Calculated volume per atom and density for crystals of space group P-4m2

For 14 crystals of space group P-4m2 I calculated the volume per atom and density with PBEsol, using VASP. The results are in the table below. The mean atomic mass column comes from the chemical formula alone.

| crystal | volume per atom (Å³) | density (g/cm³) | mean atomic mass (u) |
|---|---|---|---|
| LuMgGa3In3 | 20.69 | 7.55 | 94.1 |
| CaAlIn | 23.46 | 4.29 | 60.6 |
| Mg2Co3Pd3C2 | 12.12 | 7.79 | 56.9 |
| Al2SbP | 24.56 | 3.49 | 51.7 |
| Si3Ge | 20.64 | 3.16 | 39.2 |
| Si14GeSn | 21.02 | 2.89 | 36.5 |
| AlInB2Sb4 | 24.36 | 5.54 | 81.3 |
| NaIn3P2Te2 | 30.92 | 4.60 | 85.6 |
| Hf2CuAuSi4 | 15.55 | 9.74 | 91.2 |
| KInSe2 | 34.33 | 3.77 | 78.0 |
| NiPd2IrGe2 | 14.29 | 11.80 | 101.5 |
| Mn2SO | 14.63 | 4.48 | 39.5 |
| Mo2GeC | 15.58 | 7.37 | 69.1 |
| InCuSe2 | 24.15 | 5.78 | 84.1 |

The highest density in the table belongs to NiPd2IrGe2 (11.80 g/cm³), the lowest to Si14GeSn (2.89 g/cm³). I see a general tendency for a higher density to go with a higher mean atomic mass.

One case against the trend: for Mg2Co3Pd3C2 the density is 7.79 g/cm³ and the mean atomic mass is 56.9 u, for NaIn3P2Te2 the density is 4.60 g/cm³ and the mean atomic mass is 85.6 u. The higher density here comes with the lower mean atomic mass. NaIn3P2Te2 has the heavier atoms and still the lower density. Density is the mean atomic mass over the volume per atom, and each atom of NaIn3P2Te2 takes up more room, 30.92 Å³ compared with 12.12 Å³ for Mg2Co3Pd3C2.